The table below lists the elastic constant C33 and bulk modulus of 11 crystals of space group I4/mmm, all calculated with PET-OMAD-S in UPET 0.3.1.

| crystal | C33 (GPa) | bulk modulus (GPa) |
|---|---|---|
| Rb2Mg5Sn3 | 26.53 | 21.02 |
| LaNi2P2 | 129.37 | 119.52 |
| TaMo2 | 369.83 | 234.72 |
| In2AgSn2 | 57.00 | 50.94 |
| LaRu2Si2 | 157.63 | 127.04 |
| YC2 | 502.77 | 120.67 |
| In2CuSn2 | 54.45 | 51.75 |
| NaLi2Ga2 | 44.36 | 23.57 |
| In2AuSn2 | 59.13 | 54.43 |
| SrRu2P2 | 78.16 | 87.66 |
| Ge3Te2S | 158.35 | 54.37 |

Among these crystals, Rb2Mg5Sn3 has the lowest elastic constant C33, 26.53 GPa, while YC2 has the highest elastic constant C33, 502.77 GPa. There is a tendency in the table: a higher elastic constant C33 mostly comes with a higher bulk modulus. Compare Ge3Te2S with LaNi2P2. Although Ge3Te2S has a higher elastic constant C33 (158.35 GPa versus 129.37 GPa), its bulk modulus is lower (54.37 GPa versus 119.52 GPa).